### Survey of interlayer binding energy and band gap across sheets that contain tellurium

The interlayer binding energy and band gap tabulated here were calculated for 12 sheets that contain tellurium. The calculations used rev-vdW-DF2 and were run in Quantum ESPRESSO.

<table>
<tr><th>crystal</th><th>form</th><th>binding energy of the two layers (J/m²)</th><th>band gap (eV)</th></tr>
<tr><td>CoTe2</td><td>turned 180°, Te over Co</td><td>0.57</td><td>0.000</td></tr>
<tr><td>CdSiTe2Se</td><td>turned 180°, Te over Te</td><td>0.23</td><td>0.000</td></tr>
<tr><td>PtTe</td><td>parallel, Te over Te</td><td>0.35</td><td>0.000</td></tr>
<tr><td>Sc2GeTe2Se2</td><td>parallel, Se over Te</td><td>0.18</td><td>0.000</td></tr>
<tr><td>SnTeS</td><td>parallel, Te over S</td><td>0.20</td><td>0.000</td></tr>
<tr><td>SnSb2Te4</td><td>parallel, Te over a deeper Te</td><td>0.35</td><td>0.351</td></tr>
<tr><td>PbSb2Te4</td><td>parallel, Te over a deeper Te</td><td>0.35</td><td>0.401</td></tr>
<tr><td>SnBiSbTe4</td><td>turned 180°, Te over a deeper Te</td><td>0.31</td><td>0.501</td></tr>
<tr><td>Bi2Te2Se</td><td>parallel, Te over Te</td><td>0.32</td><td>0.532</td></tr>
<tr><td>MoTeSe</td><td>turned 180°, Te over Mo</td><td>0.35</td><td>0.703</td></tr>
<tr><td>WTeSe</td><td>turned 180°, Te over W</td><td>0.36</td><td>0.799</td></tr>
<tr><td>WTe2</td><td>parallel, Te over Te</td><td>0.21</td><td>1.095</td></tr>
</table>

The interlayer binding energy ranges from 0.18 J/m² for Sc2GeTe2Se2 up to 0.57 J/m² for CoTe2. There is no evident trend linking the interlayer binding energy to the band gap across these entries.